This table holds the calculated lattice parameter a and Fermi velocity of 18 crystals with the Heusler structure. The calculations were done in GPAW at the r2SCAN level.

```
crystal  a (Å)  mean Fermi velocity (×10⁵ m/s)
LiPt2Ge  6.050                           6.483
LiMgPd2  6.144                          11.478
ZrZnCu2  6.165                           5.888
HfNi2Sn  6.229                           4.239
Li2CdSi  6.319                           8.092
Li2CuSb  6.326                           6.185
LiGa2Ag  6.352                          12.194
ZrInCu2  6.385                           7.298
Li2CdGe  6.396                           8.627
LiSc2Rh  6.557                           4.110
LiMg2Zn  6.588                          11.487
ScAg2Au  6.621                           5.708
LiAg2Sn  6.627                          12.285
Li2CdSn  6.687                           9.396
Li2CdPb  6.805                          10.451
Li2LaIn  7.130                           3.932
Li2LaCd  7.201                           2.941
Ca2LiAl  7.625                           3.709
```

Looking at the lattice parameter a column, the values range from 6.050 Å for LiPt2Ge up to 7.625 Å for Ca2LiAl. If you sort the crystals by Fermi velocity, the lattice parameter a does not rise or fall in any clear pattern. Each step down the group in Li2CdSi 6.319 Å, Li2CdGe 6.396 Å, Li2CdSn 6.687 Å, Li2CdPb 6.805 Å gives a larger value of the lattice parameter a.